# Mean nearest-neighbour distance and effective hole mass across crystals that contain hafnium

Below are mean nearest-neighbour distance and effective hole mass of 8 crystals that contain hafnium. The values come from PBE calculations run in the unnamed code.

| crystal | structure | mean nearest-neighbour distance (Å) | hole mass (mₑ) |
|---|---|---|---|
| HfMoO5 | Pm | 1.8884 | 2.068 |
| HfTiSi2O8 | Immm | 1.8525 | 1.932 |
| Hf2N2O | Imm2 | 1.9893 | 1.875 |
| HfSnPb2O6 | P4mm | 2.1598 | 0.727 |
| ZrHf2GeO8 | R3m | 2.1403 | 1.007 |
| ZrHf2TiO8 | R3m | 2.1451 | 0.739 |
| HfSnPb2O6 | Pmm2 | 2.1498 | 0.691 |
| HfCdO3 | Cm | 2.1120 | 1.440 |

At the top of the mean nearest-neighbour distance range is HfSnPb2O6 (P4mm) with 2.1598 Å. At the bottom is HfTiSi2O8 with 1.8525 Å. In most pairs of crystals, the one with the larger effective hole mass has the smaller mean nearest-neighbour distance. An exception: HfMoO5 has a larger effective hole mass than HfTiSi2O8 (2.068 mₑ, 1.932 mₑ), while its mean nearest-neighbour distance of 1.8884 Å is larger than the 1.8525 Å of HfTiSi2O8.